**Calculated ionisation energy, minimum direct gap and electron affinity for films with (001) faces**

The table lists ionisation energy, minimum direct gap and electron affinity for 10 films with (001) faces. All values were calculated with PBEsol in GPAW.

```
crystal	crystal structure	film	ionisation energy (eV)	minimum direct gap (eV)	electron affinity (eV)
SnO2(001)	P4_2/mnm	8.0 Å	6.472	0.617	5.9
Ge3Sn3S4O8(001)	–	8 Å, S at the surface	6.228	0.803	5.8
NaSb(001)	P2_1/c	11.0 Å	3.496	0.934	2.7
MgZn2O3(001)	Immm	18.0 Å	5.795	0.963	4.8
RbBSe3(001)	P2_1/c	5.9 Å	4.712	1.639	3.1
TiO2(001)	–	12 Å, O at the surface	6.202	1.795	4.8
Ge(001)	diamond	5.8 Å, H-capped	5.101	1.842	3.3
Si(001)	diamond	4.1 Å, H-capped	5.576	2.413	3.5
YTaO4(001)	P2_1	15.9 Å	3.598	2.780	1.0
CaO(001)	–	14 Å, Ca at the surface	4.122	3.073	1.0
```

Crystals with a larger electron affinity tend to have a smaller minimum direct gap. TiO2(001) breaks the tendency. With 4.8 eV, its electron affinity is larger than the 2.7 eV of NaSb(001). Its minimum direct gap of 1.795 eV is larger than the 0.934 eV of NaSb(001). CaO(001) has the largest minimum direct gap in the table, 3.073 eV. SnO2(001) has the smallest minimum direct gap, 0.617 eV.